# Crystals of space group I4/mmm: minimum optical phonon frequency and density of states near the Fermi level

For 17 crystals of space group I4/mmm, minimum optical phonon frequency and density of states near the Fermi level as calculated with r2SCAN using VASP. Mean atomic mass: from the formula, not from the calculations.

| crystal | mean atomic mass (u) | min. optical phonon at Γ (cm⁻¹) | DOS within 0.2 eV of the Fermi level (states/eV per atom) |
|---|---|---|---|
| Hf2Au | 184.65 | 80.36 | 0.307 |
| Au3Sn | 177.41 | 62.95 | 0.232 |
| ZrAu2 | 161.72 | 99.32 | 0.549 |
| YAu2 | 160.95 | 72.16 | 0.346 |
| Hf2Ag | 154.95 | 106.56 | 0.354 |
| Hf2Cu | 140.18 | 126.73 | 0.454 |
| InNiSn | 97.41 | 67.78 | 0.360 |
| CaPd2As2 | 80.55 | 45.98 | 0.363 |
| LaRu2Si2 | 79.44 | 120.27 | 0.400 |
| AlRh2 | 77.60 | 119.77 | 1.016 |
| LuC2 | 66.33 | 318.35 | 0.217 |
| LaSi2 | 65.03 | 177.47 | 0.373 |
| BaN2 | 55.11 | 220.79 | 0.566 |
| CsN2 | 53.64 | 155.98 | 0.652 |
| SrP2 | 49.86 | 144.76 | 0.556 |
| ScNi2Si2 | 43.70 | 173.68 | 0.648 |
| YC2 | 37.64 | 329.15 | 0.242 |

- On the whole, the higher the mean atomic mass, the lower the minimum optical phonon frequency.
- An exception is ZrAu2: its mean atomic mass is higher than that of CaPd2As2 (161.72 u against 80.55 u), yet its minimum optical phonon frequency is higher (99.32 cm⁻¹ against 45.98 cm⁻¹).
- Minimum optical phonon frequency falls steadily along Hf2Cu 126.73 cm⁻¹, Hf2Ag 106.56 cm⁻¹, Hf2Au 80.36 cm⁻¹, where one element moves down its group.
- The 4 crystals that contain gold have a mean minimum optical phonon frequency of 78.70 cm⁻¹, the others 162.10 cm⁻¹.
- Minimum optical phonon frequency is highest for YC2 (329.15 cm⁻¹) and lowest for CaPd2As2 (45.98 cm⁻¹).